## Computed density, volume per atom and band gap of crystals that contain tellurium

Here we have 6 crystals that contain tellurium, and the table gives their density, volume per atom and band gap as we calculate them with PBE+U+D3(BJ) in the unnamed plane-wave code.

| crystal | structure | density (g/cm³) | volume per atom (Å³) | band gap (eV) |
|---|---|---|---|---|
| Cd2TeSe | P-4m2 | 5.688 | 31.487 | 0.489 |
| ZnTe | zinc blende | 5.655 | 28.334 | 1.351 |
| ZnCdTeSe | Pmm2 | 5.618 | 28.401 | 0.615 |
| Zn4Te3S | P-43m | 5.407 | 25.966 | 1.171 |
| Zn2TeS | P-4m2 | 5.079 | 23.738 | 1.069 |
| Zn4TeS3 | P-43m | 4.658 | 21.625 | 1.406 |

Of all these crystals, Zn4TeS3 shows the lowest density at 4.658 g/cm³, while Cd2TeSe reaches 5.688 g/cm³, the highest density here. Density and volume per atom tend to move together here: a higher density usually comes with a larger volume per atom. Not every pair follows it. ZnTe has a density of 5.655 g/cm³ and ZnCdTeSe one of 5.618 g/cm³, but the volume per atom of ZnTe is 28.334 Å³, which is smaller than the 28.401 Å³ of ZnCdTeSe. Density is the mean atomic mass divided by the volume per atom. With the mass in u and the volume in Å³, we multiply by 1.6605 to get g/cm³. If we split the table, the 3 crystals that contain sulfur average 5.048 g/cm³ in density, while the rest average 5.654 g/cm³.